Below are 10 crystals of three elements with their Poisson's ratio, maximum zone-centre phonon frequency without LO shift and bulk modulus, each calculated with PET-OMat-S using UPET.

| crystal | Poisson's ratio | max. phonon at Γ, no LO shift (cm⁻¹) | bulk modulus (GPa) |
|---|---|---|---|
| TmNiAs (half-Heusler) | 0.26 | 190.1 | 109.3 |
| Hg2As3I (C2/c) | 0.32 | 236.5 | 29.8 |
| NiCuRu2 (Cm) | 0.35 | 271.3 | 223.3 |
| MgHg3S4 (Pm) | 0.35 | 317.8 | 50.8 |
| LiIn2Ru (Heusler) | 0.32 | 322.8 | 90.2 |
| Ni3Cu3Si2 (Pmm2) | 0.36 | 332.4 | 176.7 |
| Ru4SiPb3 (R3) | 0.38 | 369.2 | 112.9 |
| Al3Ni3Ru2 (Pmm2) | 0.35 | 381.8 | 184.2 |
| AuIrS2 (R-3m) | 0.36 | 434.3 | 113.4 |
| HfSi2C3 (I-4m2) | 0.37 | 787.1 | 179.6 |

The maximum zone-centre phonon frequency without LO shift is highest for HfSi2C3 (787.1 cm⁻¹) and lowest for TmNiAs (190.1 cm⁻¹). As a rule, a higher Poisson's ratio goes with a higher maximum zone-centre phonon frequency without LO shift in this table. Compare NiCuRu2 and LiIn2Ru: the Poisson's ratio is 0.35 against 0.32, the maximum zone-centre phonon frequency without LO shift 271.3 cm⁻¹ against 322.8 cm⁻¹, so NiCuRu2 combines a higher Poisson's ratio with a maximum zone-centre phonon frequency without LO shift that is lower. The maximum zone-centre phonon frequency without LO shift averages 496.2 cm⁻¹ over the 3 crystals that contain silicon and 307.8 cm⁻¹ over all others.